Below, the volume per atom and density of 12 crystals of space group Pmm2 are shown. These values were obtained from PBE+D3(BJ) calculations in the unnamed plane-wave code. The column of mean atomic mass comes from the formula, not from the calculations.

| crystal | volume per atom (Å³) | mean atomic mass (u) | density (g/cm³) |
|---|---|---|---|
| ZnHgTeSe | 25.4 | 118.1 | 7.721 |
| Cu6Te5S | 20.4 | 87.6 | 7.120 |
| Cu2TeSe | 19.4 | 83.4 | 7.158 |
| Sn3PbO4 | 18.2 | 78.4 | 7.160 |
| NbW2MoS8 | 17.6 | 67.8 | 6.378 |
| MgSn3O4 | 17.4 | 55.6 | 5.312 |
| V3ReS8 | 16.5 | 49.6 | 5.004 |
| ZrTiN2Cl2 | 18.1 | 39.7 | 3.642 |
| AlB3SbN3 | 12.4 | 27.9 | 3.743 |
| AlB3AsN3 | 11.7 | 22.0 | 3.137 |
| AlB3PN3 | 11.1 | 16.6 | 2.466 |
| SiC3 | 11.6 | 16.0 | 2.296 |

On the whole, the volume per atom is larger in crystals whose mean atomic mass is higher. The trend is not without exceptions. Against this tendency, the volume per atom of MgSn3O4 (17.4 Å³) is smaller than that of ZrTiN2Cl2 (18.1 Å³), although MgSn3O4 has a higher mean atomic mass (55.6 u against 39.7 u). Down one group, with all else kept, the volume per atom rises step by step: AlB3PN3 11.1 Å³, AlB3AsN3 11.7 Å³, AlB3SbN3 12.4 Å³. The crystals that contain tellurium number 3. A mean volume per atom of 21.7 Å³ is found for them, against 15.0 Å³ for the rest.